The table below lists the surface energy and mean nearest-neighbour distance of 16 films with (010) faces, which I calculated with SevenNet-l3i5 in SevenNet.

\begin{tabular}{lrrrr}
\hline
crystal & crystal structure & film & surface energy (J/m²) & mean nearest-neighbour distance (Å) \\
\hline
SiGeO4(010) & Pc & 15.3 Å & 1.6 & 1.6494 \\
AlInCu2O4(010) & C2/m & 7.7 Å & 0.7 & 1.8816 \\
GeTe2O6(010) & P2\_1/c & 13.8 Å & 0.7 & 1.9015 \\
LuTaO4(010) & C2/c & 5.4 Å & 1.3 & 1.9212 \\
HfTiN2(010) & Pmmn & 8.8 Å & 1.4 & 2.1161 \\
Co4SiGe3(010) & Cm & 3.6 Å & 1.4 & 2.2609 \\
NiPdSi2(010) & P2\_1/m & 6.8 Å & 1.4 & 2.2998 \\
Ta2AsP(010) & Imm2 & 3.4 Å & 1.6 & 2.4445 \\
GaAl3As4(010) & Cm & 9.9 Å & 0.6 & 2.4562 \\
NiPtRu2(010) & C2/m & 4.0 Å & 2.1 & 2.4676 \\
Ge2TeS(010) & Cm & 12.1 Å & 0.2 & 2.4940 \\
HfPtSi(010) & Pnma & 3.9 Å & 1.7 & 2.5410 \\
Cd4Se3S(010) & Cm & 4.3 Å & 0.2 & 2.5438 \\
YVSi2(010) & Pmc2\_1 & 10.7 Å & 1.3 & 2.5481 \\
TiAl4W(010) & Amm2 & 7.6 Å & 1.9 & 2.6605 \\
WMo2(010) & C2/m & 8.9 Å & 2.8 & 2.6741 \\
\hline
\end{tabular}

The mean nearest-neighbour distance ranges from 1.6494 Å for SiGeO4(010) to 2.6741 Å for WMo2(010). Within this set, the surface energy and the mean nearest-neighbour distance vary without any evident connection.